## A survey of crystals of space group Pca2_1 by calculated minimum optical phonon frequency and lattice parameter c

Calculations with MACE-MPA-0 in MACE supply the minimum optical phonon frequency and lattice parameter c of the 14 crystals of space group Pca2_1 gathered in the following table.

| crystal | min. optical phonon at Γ (cm⁻¹) | c (Å) |
|---|---|---|
| ZnSnO3 | 66.77 | 5.33 |
| HfO2 | 110.32 | 5.09 |
| HfS2 | 53.14 | 6.13 |
| CuSnO3 | 81.15 | 5.31 |
| LiSnNO | 94.99 | 5.44 |
| ZrS2 | 69.59 | 6.18 |
| LiGeNO | 144.19 | 5.04 |
| TiNbO4 | 72.73 | 5.63 |
| HfSe2 | 43.74 | 6.44 |
| TiS2 | 98.69 | 5.77 |
| CdSnO3 | 76.81 | 5.58 |
| NiAsP | 114.31 | 5.62 |
| ZnAlNO | 117.52 | 5.16 |
| PdPtTe4 | 32.95 | 6.70 |

As a rule, the minimum optical phonon frequency tends to be lower where the lattice parameter c is larger. An exception appears with TiS2 and ZnSnO3. Although TiS2 has the larger lattice parameter c (5.77 Å against 5.33 Å), its minimum optical phonon frequency of 98.69 cm⁻¹ is higher than the 66.77 cm⁻¹ of ZnSnO3. Of the crystals listed, LiGeNO has the highest minimum optical phonon frequency, 144.19 cm⁻¹, and PdPtTe4 the lowest, 32.95 cm⁻¹.